Table of minimum direct gap and ionisation energy for films with (100) faces

For 10 films with (100) faces I calculated the minimum direct gap and ionisation energy with PBE, using Quantum ESPRESSO 7.5, and collected the results below.

| crystal | crystal structure | film | minimum direct gap (eV) | ionisation energy (eV) |
|---|---|---|---|---|
| LaSbTe(100) | P4/nmm | 8.8 Å | 0.235 | 4.43 |
| AlGa4P5(100) | – | 9 Å, Ga at the surface | 1.342 | 4.63 |
| ZnSb(100) | Pbca | 9.4 Å | 0.924 | 4.77 |
| Zr3Hf2O10(100) | – | 9 Å, Hf at the surface | 3.297 | 5.14 |
| Zn5TeSe2S2(100) | I-4m2 | 6.1 Å | 1.463 | 5.20 |
| Zn3Cd2TeSe4(100) | Imm2 | 8.5 Å | 1.410 | 5.50 |
| Zn4BeSe5(100) | I-4m2 | 4.0 Å | 2.495 | 5.76 |
| Zn2CdS3(100) | I-4m2 | 3.9 Å | 2.355 | 5.96 |
| Li2SO4(100) | P2_1/c | 8.1 Å | 5.819 | 7.15 |
| HfSnO4(100) | Cmmm | 6.8 Å | 1.714 | 7.66 |

- Of all the crystals here, LaSbTe(100) has the smallest minimum direct gap, 0.235 eV, and Li2SO4(100) the largest, 5.819 eV.
- On the whole, ionisation energy goes up with minimum direct gap: where the minimum direct gap is larger, the ionisation energy tends to be higher too.
- Zr3Hf2O10(100) and HfSnO4(100) go against this. Zr3Hf2O10(100) has the larger minimum direct gap of the two (3.297 eV against 1.714 eV), yet its ionisation energy is lower: 5.14 eV against 7.66 eV.
- Averaged over the 3 crystals that contain oxygen, the minimum direct gap is 3.610 eV. For the rest it is 1.461 eV.